Below are calculated values of change in volume per atom and distance to the site's neighbours for 19 point defects in crystals that contain arsenic. The calculations used PET-MAD-S 1.6 in UPET.

| crystal | crystal structure | defect | change in volume (%) | mean distance to neighbours (Å) |
|---|---|---|---|---|
| AlGaAsN | Pmm2 | 25% C | 0.267 | 1.97 |
| Cu3AsS4 | P-43m | Ge-doped, cell of 32 atoms | −0.440 | 2.27 |
| AlGa3As2P2 | Pm | 16.7% Si, +1.6% biaxial strain in the (001) plane | −0.469 | 2.36 |
| AlGaBAs3 | P3m1 | Zn-doped, cell of 36 atoms | −0.217 | 2.37 |
| BeGeAs2 | R3m | Si-doped, cell of 28 atoms | −0.706 | 2.38 |
| Al3As2P | Imm2 | Ge-doped, cell of 30 atoms | 0.425 | 2.40 |
| NiPtAs4 | P2_1/c | Ge-doped, cell of 24 atoms | −0.068 | 2.47 |
| Ga5AsP4 | R3m | Mg-doped, cell of 30 atoms | 1.470 | 2.48 |
| Al2SbAs | P-4m2 | Si-doped, cell of 32 atoms | −0.475 | 2.52 |
| GaIn3As4 | R3m | P-doped, cell of 32 atoms | −0.667 | 2.52 |
| Ga3BiAs2 | Cm | Zn-doped, cell of 24 atoms | −0.719 | 2.54 |
| AlNi2As | Pmn2_1 | 25% Zn, −0.8% biaxial strain in the (001) plane | 0.221 | 2.56 |
| Al5GaAs6 | Pmm2 | 8.33% Se | 0.603 | 2.56 |
| Ga3In3SbAs5 | Pm | Mg-doped, cell of 24 atoms | 0.989 | 2.58 |
| Nb2AsP | Cm | 5.56% Hf | 0.569 | 2.63 |
| CdPd5As | P4/mmm | Pb-doped, cell of 28 atoms | 2.752 | 2.65 |
| Al2In2As3P | Pm | 12.5% Pb | 0.950 | 2.69 |
| SrCd2AsP | P4mm | 12.5% Ag | −1.054 | 2.87 |
| Th4AsP3 | Im-3m | Si-doped, cell of 32 atoms | 0.064 | 3.10 |

The distance to the site's neighbours and the change in volume per atom show no clear relation in this table. Ge-doped NiPtAs4 and Mg-doped Ga5AsP4 are close in distance to the site's neighbours: 2.47 Å and 2.48 Å. In change in volume per atom they are far apart: −0.068 % and 1.470 %.